Crystals that contain nickel: Sommerfeld coefficient, maximum lasting d-shell moment and maximum instantaneous d-shell moment

Below are the calculated Sommerfeld coefficient, maximum lasting d-shell moment and maximum instantaneous d-shell moment of 16 crystals that contain nickel. The calculations used PBEsol+DMFT as implemented in w2dynamics. The geometries of the crystals come from an earlier relaxation with r2SCAN. The calculations assume a paramagnet at 600 K.

```
crystal               Sommerfeld coefficient γ (mJ/(K²·mol of atoms))  max. lasting moment of a d shell (μB)  max. instantaneous moment of a d shell (μB)
In3Ni2Ag (Cmmm)                                                 1.370                                   0.06                                          1.0
NiIrSi4 (P4/mmm)                                                0.445                                   0.00                                          1.0
Ni2W (Cmcm)                                                     1.077                                   0.03                                          1.0
Ni3Sn (Cu3Au type)                                              2.284                                   0.09                                          1.0
Al2Ni (I4/mcm)                                                  0.936                                   0.01                                          0.9
Sr2TiTaNi2As4 (C222)                                            1.652                                   0.28                                          1.6
HfVNi4 (Pmmn)                                                   1.624                                   0.15                                          1.9
Al5Ni (C2/m)                                                    0.987                                   0.04                                          1.0
Al2NiPt (Heusler)                                               0.958                                   0.06                                          0.9
AlNi3 (Cu3Au type)                                              5.006                                   0.15                                          1.0
ZrNiGe (P6_3mc)                                                 0.762                                   0.02                                          1.0
AlNi (P2_13)                                                    0.890                                   0.04                                          0.9
NiPdSn4 (P4/mmm)                                                1.186                                   0.06                                          1.0
Ni3Ge (P6_3/mmc)                                                1.647                                   0.08                                          1.0
InNi4Ge3 (Im-3m)                                                1.255                                   0.05                                          1.0
GaNi5P (P4/mmm)                                                 0.474                                   0.04                                          1.0
```

There is a general tendency for a larger Sommerfeld coefficient to go with a larger maximum lasting d-shell moment. A departure from this pattern is seen for Al2Ni and GaNi5P. Their Sommerfeld coefficients are 0.936 mJ/(K²·mol of atoms) and 0.474 mJ/(K²·mol of atoms), so Al2Ni has the larger Sommerfeld coefficient, but the maximum lasting d-shell moments are 0.01 μB and 0.04 μB, so the maximum lasting d-shell moment of Al2Ni is smaller. Here, too, the tendency does not hold. For Ni2W, the Sommerfeld coefficient is larger than for Al2NiPt (1.077 mJ/(K²·mol of atoms) and 0.958 mJ/(K²·mol of atoms)), whereas the maximum lasting d-shell moment is smaller (0.03 μB and 0.06 μB).